### Single layers, calculated mean nearest-neighbour distance and density of states near the Fermi level

This table holds calculated mean nearest-neighbour distance and density of states near the Fermi level of 9 single layers. Method: optB88-vdW, program: SIESTA 5.4.2.

| crystal | mean nearest-neighbour distance (Å) | DOS within 0.2 eV of the Fermi level (states/eV per atom) |
|---|---|---|
| ZrHfBi2ICl | 2.794 | 0.50 |
| TiSnSe4 | 2.633 | 0.25 |
| Cu2TeSe | 2.512 | 0.56 |
| TaS2 | 2.490 | 0.80 |
| TiSeS | 2.479 | 0.20 |
| CrCoS2I2 | 2.450 | 0.31 |
| Ni2TeSe | 2.413 | 1.03 |
| CrCoS2Br2 | 2.372 | 0.24 |
| YCI | 2.267 | 0.31 |

The highest density of states near the Fermi level belongs to Ni2TeSe (1.03 states/eV per atom), the lowest to TiSeS (0.20 states/eV per atom). Sorting by the density of states near the Fermi level leaves the mean nearest-neighbour distance without a clear pattern.